Calculated values of minimum direct gap and effective electron mass are tabulated for 7 single layers. The method is LDA and the program FLEUR. All structures were first relaxed using PBE+D3(BJ).

| crystal | minimum direct gap (eV) | electron mass (mₑ) |
|---|---|---|
| NiO2 | 1.382 | 1.0 |
| MoS2 | 1.783 | 0.5 |
| CdCl2 | 3.677 | 0.5 |
| HfS2 | 1.878 | 0.4 |
| PtS2 | 1.845 | 0.4 |
| SrIF | 4.379 | 0.3 |
| PbI2 | 2.781 | 0.3 |

On the whole, the effective electron mass is smaller where the minimum direct gap is larger. The tendency does not hold for CdCl2 and HfS2. Although CdCl2 has the larger minimum direct gap of the two (3.677 eV, 1.878 eV), its effective electron mass of 0.5 mₑ is larger than the 0.4 mₑ of HfS2. The extremes of minimum direct gap are SrIF with 4.379 eV and NiO2 with 1.382 eV.